Calculated change in volume per atom and distance to the site's neighbours of tin-doped crystals that contain phosphorus

Calculations with SevenNet-l3i5+D3(BJ) in SevenNet gave the change in volume per atom and distance to the site's neighbours of 7 tin-doped crystals that contain phosphorus, which are listed in the table.

| crystal | crystal structure | defect | change in volume (%) | mean distance to neighbours (Å) |
|---|---|---|---|---|
| Al5As4P | I-4m2 | Sn-doped, cell of 50 atoms | 1.2 | 2.63 |
| Pd3P2S8 | P-3m1 | Sn-doped, cell of 26 atoms | 2.8 | 2.40 |
| CaP | P-62m | Sn-doped, cell of 36 atoms | 2.2 | 2.45 |
| Ga2AsP | R3m | Sn-doped, cell of 28 atoms | 2.0 | 2.58 |
| Mg2PN3 | Cmc2_1 | Sn-doped, cell of 72 atoms | 2.5 | 2.00 |
| AlIn2SbP2 | P3m1 | Sn-doped, cell of 36 atoms | 0.1 | 2.56 |
| Al4AsP3 | Amm2 | Sn-doped, cell of 48 atoms | 1.7 | 2.61 |

- Of all entries, Sn-doped Al5As4P gave the largest distance to the site's neighbours (2.63 Å) and Sn-doped Mg2PN3 the smallest (2.00 Å).
- Crystals with a larger change in volume per atom mostly had a smaller distance to the site's neighbours.
- An exception appeared between Sn-doped Al4AsP3 and Sn-doped AlIn2SbP2. The change in volume per atom was 1.7 % for Sn-doped Al4AsP3 and 0.1 % for Sn-doped AlIn2SbP2, but the distance to the site's neighbours was 2.61 Å and 2.56 Å, so the distance to the site's neighbours of Sn-doped Al4AsP3 was larger.
- Averaged over the 3 crystals that contain arsenic, the distance to the site's neighbours was 2.61 Å, against 2.35 Å for the rest.